For 10 films with (10-10) faces we calculated the work function and density of states near the Fermi level with WC in SIESTA 5.4.2, and the results are in the table below. All geometries were relaxed with PBEsol beforehand.

```
crystal             crystal structure                     film  work function (eV)  DOS within 0.2 eV of the Fermi level (states/eV per atom)
CsTaTe3(10-10)               P6_3/mmc                    6.9 Å               3.661                                                        0.4
Mg3NiO4(10-10)                      –  12 Å, Ni at the surface               5.507                                                        0.3
CoRh(10-10)                 NiAs type                    9.1 Å               4.790                                                        1.4
TiNbAl2Ru4(10-10)                R-3m                    6.2 Å               4.000                                                        0.7
Y3Ga3Au2Pt4(10-10)                  –  11 Å, Au at the surface               3.435                                                        0.5
TaMo3N4(10-10)                  P-3m1                   12.3 Å               4.507                                                        0.5
CsZrBr3(10-10)               P6_3/mmc                   20.7 Å               2.466                                                        0.5
Y3Ga3Ni2Pt4(10-10)                  –  11 Å, Ni at the surface               2.994                                                        0.6
CrSb(10-10)                 NiAs type                    6.8 Å               4.766                                                        0.5
ZrTa2C3(10-10)                  P-3m1                   11.0 Å               4.079                                                        0.3
```

In this table the density of states near the Fermi level and the work function do not seem to be related in any clear way.